Values of bulk modulus and density of states near the Fermi level in crystals of the CsCl type

Here we report calculated bulk modulus and density of states near the Fermi level for 11 crystals of the CsCl type. All values come from vdW-DF-C09 calculations run in SIESTA.

```
crystal  bulk modulus (GPa)  DOS within 0.2 eV of the Fermi level (states/eV per atom)
WMo                     308                                                      0.514
ZnAg                    126                                                      0.236
CdAg                    103                                                      0.246
ScAg                     96                                                      0.807
LaAu                     81                                                      0.896
MgAg                     77                                                      0.277
AgPb                     70                                                      0.343
LaAg                     67                                                      1.062
LaZn                     65                                                      0.952
LaCu                     56                                                      1.025
LiLa                     26                                                      1.525
```

Crystals with a higher bulk modulus tend to have a lower density of states near the Fermi level, though not necessarily without exceptions. WMo and CdAg run against this pattern. WMo has the higher bulk modulus (308 GPa vs. 103 GPa), and still its density of states near the Fermi level, 0.514 states/eV per atom, is higher than the 0.246 states/eV per atom found for CdAg.

The tendency also fails for ScAg compared with MgAg. The bulk modulus of ScAg is higher (96 GPa against 77 GPa), and yet its density of states near the Fermi level is higher than that of MgAg (0.807 states/eV per atom against 0.277 states/eV per atom). The mean density of states near the Fermi level is 1.092 states/eV per atom among the 5 entries that contain lanthanum and 0.404 states/eV per atom among those that do not. For LaCu 1.025 states/eV per atom, LaAg 1.062 states/eV per atom, LaAu 0.896 states/eV per atom, which differ only in one element taken further down the same group, the density of states near the Fermi level follows no single direction. LiLa has the highest density of states near the Fermi level in the table, at 1.525 states/eV per atom, and ZnAg has the lowest density of states near the Fermi level, at 0.236 states/eV per atom.